The table below lists the minimum direct gaps of 12 crystals of three elements, calculated with WC in Elk. Prior to these calculations, the geometries were relaxed with PBEsol. Unlike the other columns, the mean atomic mass is determined by the formula alone and is not a result of the calculations.

```
crystal	mean atomic mass (u)	minimum direct gap (eV)
Ba2NCl (R-3m)	81.0	0.90
InTlI2 (P4/mmm)	143.2	1.26
ZnPbSe2 (P3m1)	107.6	1.31
Zn4Se3S (Pm)	66.3	1.34
Sc2CF2 (P-3m1)	28.0	1.34
LiRhO2 (R-3m)	35.5	1.42
NbAg3S4 (P-43m)	68.1	1.99
NbCu3S4 (P-43m)	51.5	2.09
PbTiO3 (Amm2)	60.6	2.27
MgAl2C2 (P-3m1)	20.5	2.95
RbLaO2 (R-3m)	64.1	3.38
KMgF3 (cubic perovskite)	24.1	7.52
```

Crystals with a larger minimum direct gap tend to have a lower mean atomic mass. Not all crystals follow this pattern. The minimum direct gap is larger for RbLaO2 (3.38 eV) than for Sc2CF2 (1.34 eV), whereas the mean atomic mass of RbLaO2 (64.1 u) is higher than that of Sc2CF2 (28.0 u). The minimum direct gap is largest for KMgF3 (7.52 eV) and smallest for Ba2NCl (0.90 eV).